Calculations with revPBE, carried out in GPAW, give the band gaps of the 9 crystals of three elements listed below. Before these calculations, all structures were relaxed with PBEsol. Derived from the formula alone, the mean atomic mass is not a calculated result.

```
crystal   structure  mean atomic mass (u)  band gap (eV)
Ca2RuO4        Cmce                  35.0           0.00
Al2CoRu      I4/mmm                  53.5           0.00
GaFe3O6          R3                  33.3           0.50
Si3Ge3N8        P-6                  29.6           3.33
AlGaO3          R3c                  28.9           4.05
TiNbN2       P4/mmm                  42.2           0.00
TiTaO4         Cmmm                  48.8           0.00
TiSiO4           P2                  23.3           4.07
HfSnO4       P4/mmm                  60.2           1.01
```

Where the mean atomic mass is higher, the band gap is mostly smaller. Compared with Ca2RuO4, HfSnO4 has the higher mean atomic mass (60.2 u against 35.0 u). Even so, its band gap is larger: 1.01 eV against 0.00 eV. Band gaps calculated with revPBE are usually smaller than measured ones.